Crystals that contain sulfur: band gap and mean nearest-neighbour distance

Using VASP with PBEsol, we computed the band gap and mean nearest-neighbour distance of 15 crystals that contain sulfur. The table summarizes the results.

```
crystal,band gap (eV),mean nearest-neighbour distance (Å)
InAg3S2 (Ibam),0.45,2.442
Hg2SeS (P4/mmm),0.00,2.772
BaTiS3 (Amm2),0.00,2.516
Cd10Te3Se5S2 (Pm),0.23,2.629
Mg3ZnSe2S2 (Cmmm),1.11,2.566
BiTeS (C2/m),0.00,2.749
Zn2Pb2Te2SeS (P3m1),0.52,2.572
LiS (P6_3/mmc),0.98,2.355
SrAgSCl (P4/nmm),1.25,2.761
Mg5HgTe3Se2S (Cm),1.28,2.596
ScCuS2 (R-3m),1.01,2.221
InAgS2 (P6_3/mmc),0.00,2.662
Ce2SO2 (P-3m1),0.00,2.452
Ag2HgSnSe2S2 (Fmm2),0.00,2.503
NaCaYCu2S4 (P-42m),1.25,2.508
```

For these crystals, knowing the band gap says little about the mean nearest-neighbour distance. The largest mean nearest-neighbour distance in the table belongs to Hg2SeS (2.772 Å), the smallest to ScCuS2 (2.221 Å).